Using SIESTA with PBE+SOC, the mean nearest-neighbour distance, longitudinal speed of sound, shear modulus and bulk modulus were computed for 6 crystals that contain barium. The table below summarises the results.

| crystal | mean nearest-neighbour distance (Å) | longitudinal speed of sound (km/s) | shear modulus (GPa) | bulk modulus (GPa) |
|---|---|---|---|---|
| BaTiO3 (cubic perovskite) | 2.1798 | 7.27 | 111.8 | 165 |
| BaZrO3 (cubic perovskite) | 2.2925 | 6.74 | 94.6 | 149 |
| BaSnO3 (cubic perovskite) | 2.2808 | 6.05 | 90.6 | 127 |
| BaO (rock salt) | 2.7955 | 4.60 | 39.5 | 71 |
| BaS (rock salt) | 3.2241 | 4.26 | 25.0 | 43 |
| BaSe (rock salt) | 3.3358 | 3.73 | 22.3 | 38 |

The longitudinal speed of sound ranged from 3.73 km/s for BaSe to 7.27 km/s for BaTiO3. Every crystal held the same position in the ranking by bulk modulus as in the ranking by longitudinal speed of sound. Splitting the table gave a mean longitudinal speed of sound of 4.20 km/s for the 3 crystals that have the rock-salt structure and of 6.69 km/s for the others.